Point defects in crystals that contain silicon: defect formation energy and density of states near the Fermi level

The values in the table are computed ones: the defect formation energy and density of states near the Fermi level of 6 point defects in crystals that contain silicon, from PBEsol runs in GPAW.

\begin{tabular}{lrrrr}
\hline
crystal & crystal structure & defect & defect formation energy (eV) & DOS within 0.4 eV of the Fermi level (states/eV per atom) \\
\hline
Si4Ge3C & P-42m & Ge-on-Si antisite, −3\% biaxial strain in the (001) plane, cell of 32 atoms & 0.26 & 0.13 \\
BaSi2 & P6/mmm & Si vacancy, cell of 35 atoms & -0.29 & 0.49 \\
WSiGe & Amm2 & W-on-Ge antisite (next to 2 Ge, 3 Si and 5 W), cell of 24 atoms & 2.63 & 0.31 \\
CoNi3Si8 & Pmmm & Ni vacancy (site 1 of 2), cell of 23 atoms & 2.56 & 0.26 \\
Ti4Si3Ge & P2/m & Ti vacancy (site 2 of 2), cell of 31 atoms & 1.85 & 0.63 \\
SiGe2Sn & R3m & Sn-on-Si antisite (site 2 of 2), cell of 32 atoms & -0.06 & 0.09 \\
\hline
\end{tabular}

Sorted from the highest defect formation energy to the lowest defect formation energy, the list starts with the W-on-Ge antisite in WSiGe at 2.63 eV and ends with the Si vacancy in BaSi2 at -0.29 eV. We looked for a trend between the defect formation energy and the density of states near the Fermi level here and found none worth stating. The defect energies are for neutral defects, with atoms exchanged with the pure elements.